**Results for crystals of space group P3m1: minimum direct gaps**

This table holds calculated minimum direct gaps for 9 crystals of space group P3m1. The calculations were done in VASP at the PBEsol level. The crystal structures had been relaxed with PBE before these calculations. Mind that the mean atomic mass is not calculated here. It is fixed by the chemical formula.

```
crystal,minimum direct gap (eV),mean atomic mass (u)
Zn2Cd3HgTe6,0.2,120
ZnPbSeS,0.9,96
HgPbSeS,0.2,130
Ga2AsP,0.6,61
BeCdTeSe,0.3,82
YAl2N3,2.6,31
YScO3,3.8,36
CdPbSeS,1.2,108
MgZn2CdO4,0.4,41
```

The series ZnPbSeS 0.9 eV, CdPbSeS 1.2 eV, HgPbSeS 0.2 eV replaces one element by the next heavier member of its group each time. The minimum direct gap goes up at some steps and down at others. Crystals with a higher mean atomic mass mostly have a smaller minimum direct gap. The tendency does not hold for CdPbSeS and MgZn2CdO4. With 108 u against 41 u, CdPbSeS has the higher mean atomic mass, but with 1.2 eV against 0.4 eV, its minimum direct gap is larger. The mean minimum direct gap is 0.5 eV for the 4 crystals that contain cadmium and 1.6 eV for all others.